### Calculated values of elastic constant C12, elastic constant C13, elastic constant C33 and effective electron mass across crystals that contain oxygen

For 10 crystals that contain oxygen, we calculated the elastic constant C12, elastic constant C13, elastic constant C33 and effective electron mass with PBEsol, using SIESTA 5.4.2, and the results are collected in the table below.

```
crystal    structure  C12 (GPa)  C13 (GPa)  C33 (GPa)  electron mass (mₑ)
LiInO2          R-3m         81         46        151                 0.3
Li3NbO4        I-42m         53         55         85                 2.6
Ba2SrO3        P-3m1         50         55        144                 0.5
TiO2          P6_222         64         72        109                 1.1
SrSn2PbO6     P4/mmm         81         78        294                 0.2
Li2TaSbO6         R3         47         92        268                 0.7
Sc3BiO6           R3        142        100        198                 1.2
AlInO3           R32        168        115        275                 0.3
HfO2        I4_1/amd        111        146        208                 0.6
TiO2        I4_1/amd        156        147        198                 0.5
```

Crystals with a higher elastic constant C13 tend to have a higher elastic constant C12 as well. The trend does not hold for Li2TaSbO6 and LiInO2. Although the elastic constant C13 of Li2TaSbO6, 92 GPa, is higher than that of LiInO2, 46 GPa, its elastic constant C12 is lower, at 47 GPa against 81 GPa.